This table holds calculated formation energy, mean nearest-neighbour distance and band gap for 9 crystals of space group P1. The method is PBE+D3(BJ), and the program is VASP.

```
crystal	formation energy (eV/atom)	mean nearest-neighbour distance (Å)	band gap (eV)
Si2GeSnO8	-2.1526	1.69	3.06
SbI3ClF7	-1.5534	2.05	1.60
TaNbW2S8	-1.0537	2.42	0.00
SbAsP2	0.0925	2.43	0.00
W4Se3S5	-0.7979	2.44	0.90
Zr2Br3Cl5	-1.8092	2.44	3.07
Sb3AsP4	0.0891	2.48	0.00
Nb3Se2S4	-1.0636	2.49	0.00
SnSeS	-0.4448	2.63	0.73
```

Mean band gap: 0.41 eV for the 4 crystals that contain sulfur, 1.55 eV for all others. Crystals with a higher formation energy mostly have a smaller band gap. Compare SnSeS and Nb3Se2S4. The formation energy of SnSeS is higher, -0.4448 eV/atom against -1.0636 eV/atom, but its band gap is larger: 0.73 eV against 0.00 eV.

The band gaps here are from PBE+D3(BJ), which usually underestimates them compared with measurement.